Table of volume per atom and longitudinal speed of sound for crystals of three elements

For 7 crystals of three elements, the table reports the volume per atom and longitudinal speed of sound as calculated with revPBE in SIESTA 5.4.2.

\begin{tabular}{lrrr}
\hline
crystal & structure & volume per atom (Å³) & longitudinal speed of sound (km/s) \\
\hline
CsHg4As3 & P4/mmm & 28.232 & 1.985 \\
Cu3AgCl4 & P-43m & 22.673 & 3.416 \\
Co2NiS4 & C2/m & 14.668 & 5.551 \\
ZrHfN2 & P4/mmm & 12.128 & 6.532 \\
NbSF2 & P4/mmm & 20.095 & 6.880 \\
ReWO6 & P4/mmm & 13.850 & 7.627 \\
TiWC2 & P4/mmm & 10.388 & 7.631 \\
\hline
\end{tabular}

As a rule, the volume per atom is smaller where the longitudinal speed of sound is higher, with some exceptions. Against the trend, the volume per atom of NbSF2 is larger than that of Co2NiS4, 20.095 Å³ against 14.668 Å³, although its longitudinal speed of sound is higher, 6.880 km/s against 5.551 km/s. The table places CsHg4As3 at the top in volume per atom with 28.232 Å³ and TiWC2 at the bottom with 10.388 Å³.